For 8 crystals that contain cobalt, net spin moment per atom, formation energy and density of states near the Fermi level were computed. The method was PBEsol, and the program was VASP. The table shows the results. The mean atomic mass comes from the formula, not from the calculations.

| crystal | structure | net moment per atom (μB) | formation energy (eV/atom) | mean atomic mass (u) | DOS within 0.2 eV of the Fermi level (states/eV per atom) |
|---|---|---|---|---|---|
| CoPt | C2/m | 1.1 | -0.0540 | 127 | 1.084 |
| Al2Co3Ir3 | P-6m2 | 0.4 | -0.2390 | 101 | 1.407 |
| CoAgPdSn | Pm | 0.3 | -0.0487 | 98 | 0.886 |
| Co3Ag | Pmmn | 1.3 | 0.3230 | 71 | 1.112 |
| CoNiBi2O6 | P4mm | 0.1 | -1.0674 | 63 | 0.489 |
| Co3NiSiGe | P3m1 | 0.2 | -0.3626 | 56 | 0.805 |
| Fe2CoPdB2 | Cm | 0.9 | -0.1827 | 50 | 0.855 |
| Mg2Co | CdI2 type | 0.4 | 0.2838 | 36 | 0.762 |

Sorted by net spin moment per atom, the crystals show a mostly rising formation energy. A crystal with a larger net spin moment per atom usually has a higher formation energy. CoPt and Mg2Co break the trend. The net spin moment per atom is larger for CoPt (1.1 μB) than for Mg2Co (0.4 μB). The formation energy is lower for CoPt (-0.0540 eV/atom) than for Mg2Co (0.2838 eV/atom). Co3Ag has the largest net spin moment per atom in the table, 1.3 μB. The smallest net spin moment per atom belongs to CoNiBi2O6, with 0.1 μB.